**Crystals that contain gold: computed elastic constant C13, shear modulus and bulk modulus**

We calculated the elastic constant C13, shear modulus and bulk modulus of 12 crystals that contain gold. The method was SevenNet-l3i5, and the program was SevenNet. The results are in the table.

```
crystal	structure	C13 (GPa)	shear modulus (GPa)	bulk modulus (GPa)
Ni3Au	R-3m	113.1	54.45	171
Ni3AuSn2	P6/mmm	74.5	36.57	120
TiCoAuMo	P4mm	149.3	35.20	162
Y2AuO4	I4/mmm	43.4	34.84	137
Cu7Au	P-6m2	120.5	31.98	155
Co2AuSn	P-6m2	93.3	26.98	130
Mn6GaAuC2	P4/mmm	112.5	25.74	172
Ni2AuSn	P-6m2	113.1	22.71	142
Zr3Cu3AuPb2	P-62m	76.3	20.99	92
InAg2AuPd	R3m	89.7	17.62	94
InNiAg2Au	R3m	103.5	17.21	105
InAuTeSe	P3m1	30.4	6.49	44
```

TiCoAuMo had the highest elastic constant C13 in the table, 149.3 GPa. InAuTeSe had the lowest, 30.4 GPa. Bulk modulus and elastic constant C13 tended to rise together. A higher bulk modulus usually came with a higher elastic constant C13. An exception appeared with Y2AuO4. Its bulk modulus of 137 GPa exceeded the 94 GPa of InAg2AuPd. Its elastic constant C13 of 43.4 GPa was nonetheless lower than that of InAg2AuPd, which was 89.7 GPa.